# Calculated distance to the site's neighbours and maximum gap near the Fermi level of point defects in crystals that contain carbon

Listed here are distance to the site's neighbours and maximum gap near the Fermi level for 15 point defects in crystals that contain carbon. The values were obtained from calculations with PBEsol in Quantum ESPRESSO.

| crystal | crystal structure | defect | mean distance to neighbours (Å) | max. gap near the Fermi level (eV) |
|---|---|---|---|---|
| CO2 | P4_12_12 | 12.5% Sb | 2.01 | 3.0 |
| NiCO3 | R-3c | Zn-doped, cell of 40 atoms | 2.09 | 1.3 |
| BeSiCO | Pmm2 | P-doped, cell of 32 atoms | 2.08 | 0.2 |
| SnC | P6_3mc | In-doped, cell of 32 atoms | 2.21 | 0.8 |
| TiSi5C6 | P3m1 | 16.7% N | 1.92 | 0.6 |
| Na2PdC2 | P-3m1 | Sr-doped, −1.2% biaxial strain in the (0001) plane, cell of 30 atoms | 2.66 | 0.8 |
| CaCd2C3N6 | C2/m | 16.7% O | 1.21 | 1.9 |
| VAlC2 | P6_3mc | Pb-doped, cell of 32 atoms | 2.21 | 0.5 |
| SiC | zinc blende | 12.5% Br | 2.38 | 1.0 |
| TiSiC2 | P6_3mc | V-doped, cell of 32 atoms | 1.92 | 1.0 |
| GeC | zinc blende | Al-doped, cell of 32 atoms | 2.00 | 1.5 |
| Si4SnC5 | P3m1 | 20% N | 1.90 | 0.3 |
| MgAl2C2 | P-3m1 | 16.7% P | 2.39 | 1.6 |
| ZrSiC2 | R3m | As-doped, cell of 28 atoms | 2.46 | 1.2 |
| TiC | zinc blende | As-doped, cell of 32 atoms | 2.44 | 0.2 |

No clear relation between the maximum gap near the Fermi level and the distance to the site's neighbours is seen in this table.